Table: change in volume per atom and distance to the site's neighbours of point defects in crystals that contain oxygen

Below are change in volume per atom and distance to the site's neighbours of 11 point defects in crystals that contain oxygen. All values come from PBEsol calculations run in VASP 6.6.1.

```
crystal     crystal structure                                          defect  change in volume (%)  mean distance to neighbours (Å)
RbKNb2O6                 Amm2                                         16.7% N                  22.5                             2.00
Li3NbO4                 I-43m                       S-doped, cell of 32 atoms                   5.6                             2.39
SrTiO3                 I4/mcm                      Lu-doped, cell of 40 atoms                   3.1                             2.12
KSnO3                    P4mm                                          25% Pb                   2.3                             2.12
CrGaO3                    R3c                                          25% Ge                   1.6                             1.97
InCuO2                   R-3m                      Sn-doped, cell of 28 atoms                   0.9                             2.12
ZrTi2Pb3O9                 Pm                      Bi-doped, cell of 30 atoms                   0.2                             2.31
MgZnO2                   P3m1                      Al-doped, cell of 32 atoms                   0.1                             1.82
KNbO3                    Amm2  16.7% W, −1% biaxial strain in the (100) plane                  -0.2                             1.94
GaIn3O6                    R3                      Mo-doped, cell of 40 atoms                  -0.2                             2.08
Hf2CO                    R-3m                                         14.3% N                  -0.6                             2.22
```

The change in volume per atom and the distance to the site's neighbours show no clear relation in this table. The distance to the site's neighbours spans 1.82 Å (Al-doped MgZnO2) to 2.39 Å (S-doped Li3NbO4).